# Crystals of space group P2/m: shear modulus, maximum zone-centre phonon frequency without LO shift and minimum optical phonon frequency

Calculations with PET-OMat-S in UPET 0.3.1 gave the shear modulus, maximum zone-centre phonon frequency without LO shift and minimum optical phonon frequency shown here. The set covers 16 crystals of space group P2/m.

| crystal | shear modulus (GPa) | max. phonon at Γ, no LO shift (cm⁻¹) | min. optical phonon at Γ (cm⁻¹) |
|---|---|---|---|
| MnCrB8 | 231.4 | 928.0 | 271.8 |
| Sc2AlInN4 | 113.4 | 656.1 | 134.1 |
| YSc7N8 | 143.3 | 635.8 | 133.2 |
| HfWMo2N4 | 191.9 | 572.4 | −126.6 |
| Zr6HfVN8 | 129.2 | 570.3 | 65.3 |
| ZnCo3F8 | 35.5 | 495.8 | 53.7 |
| Zr5HfN6 | 129.9 | 494.7 | 112.0 |
| Y2Fe3Ru3Si4 | 83.4 | 448.1 | −25.9 |
| Cr7W | 119.0 | 329.7 | 121.4 |
| MnFe7 | 82.8 | 313.7 | 106.0 |
| Cr3CoAs4 | 46.3 | 280.8 | −99.8 |
| TaVW2 | 67.1 | 270.6 | 128.2 |
| CoNiSe4 | 38.6 | 226.6 | 98.6 |
| Fe3Ag4Pd3Pt2 | 48.8 | 204.0 | 58.6 |
| TiTaAg2 | 34.2 | 187.7 | 42.8 |
| Ta7W | 39.7 | 153.6 | 62.0 |

Of all entries, MnCrB8 shows the highest maximum zone-centre phonon frequency without LO shift, 928.0 cm⁻¹. At the other end is Ta7W, with 153.6 cm⁻¹. In most cases, where the shear modulus is higher, the maximum zone-centre phonon frequency without LO shift is higher. Compare TaVW2 and ZnCo3F8. TaVW2 has the higher shear modulus, 67.1 GPa against 35.5 GPa. Its maximum zone-centre phonon frequency without LO shift, 270.6 cm⁻¹, is still lower than the 495.8 cm⁻¹ of ZnCo3F8. Among the 3 crystals that contain tantalum, the mean maximum zone-centre phonon frequency without LO shift is 204.0 cm⁻¹. Among the others it is 473.5 cm⁻¹. Negative entries in the table are imaginary frequencies. Such a mode shows that the structure is not stable as given.